### Crystals of space group Im-3m that contain boron compared by density and volume per atom

We calculated the density and volume per atom of 12 crystals of space group Im-3m that contain boron with PBE, using VASP, and list them in the table. Only the mean atomic mass is not a calculated result. It is obtained from the formula. PBE usually gives volumes slightly larger than measured, and so densities slightly too low.

```
crystal  density (g/cm³)  volume per atom (Å³)  mean atomic mass (u)
Li7B                0.82                 14.95                  7.42
B3C                 2.93                  6.29                 11.11
B6N                 2.23                  8.38                 11.27
CaB12               2.54                  8.53                 13.06
Cr3B4               5.19                  9.10                 28.46
LaB6                5.04                  9.60                 29.11
Zr3TiB4             5.75                 13.18                 45.60
B3As4               5.60                 14.06                 47.45
PbB4                5.10                 16.32                 50.09
Nb3B                7.13                 16.85                 72.38
Zr4B                6.06                 20.60                 75.14
B5Bi3               8.47                 16.69                 85.12
```

At 20.60 Å³, the volume per atom of Zr4B is the largest in the table. At the other end stands B3C, whose volume per atom of 6.29 Å³ is the smallest. On the whole, the mean atomic mass is higher where the volume per atom is larger, although the rule is not strict. One exception is Li7B, which has a larger volume per atom than Cr3B4 (14.95 Å³ against 9.10 Å³) but a lower mean atomic mass (7.42 u against 28.46 u).